The table below lists the volume per atom and density of 8 crystals of space group P6_3/mmc, as calculated with PBE in VASP. The column of mean atomic masses is derived from the formulas and not from the calculations.

```
crystal  mean atomic mass (u)  volume per atom (Å³)  density (g/cm³)
Ni2Pt                     104                  12.8             13.5
TaRu4                     117                  14.7             13.2
HfBiH2                     97                  14.1             11.5
Co2IrN3                    59                   9.1             10.8
In2Bi                     146                  29.8              8.1
AlGa2                      55                  18.1              5.1
Si2S                       29                  16.3              3.0
AlClF2                     25                  25.4              1.6
```

The volume per atom and the density tend to move in opposite directions: where the volume per atom is larger, the density is mostly lower. Consider, as a counterexample, TaRu4 and Co2IrN3. The volume per atom is 14.7 Å³ for TaRu4 and 9.1 Å³ for Co2IrN3, whereas the density is 13.2 g/cm³ and 10.8 g/cm³, so the density of TaRu4 is higher despite its larger volume per atom.

The atoms of TaRu4 have a mean mass of 117 u, compared with 59 u for those of Co2IrN3. This difference in mass is what makes TaRu4 denser than Co2IrN3, even though each atom of TaRu4 occupies more volume. A further exception should be recorded. Of In2Bi and Si2S, it is In2Bi that has the larger volume per atom (29.8 Å³, compared with 16.3 Å³ for Si2S). Nevertheless, its density is higher, with 8.1 g/cm³ for In2Bi and 3.0 g/cm³ for Si2S. Density is the mean atomic mass divided by the volume per atom. For In2Bi the volume per atom is larger than for Si2S, but the mean atomic mass is also larger, 146 u against 29 u, and by enough to make In2Bi the denser crystal. The largest volume per atom in the table belongs to In2Bi (29.8 Å³), the smallest to Co2IrN3 (9.1 Å³).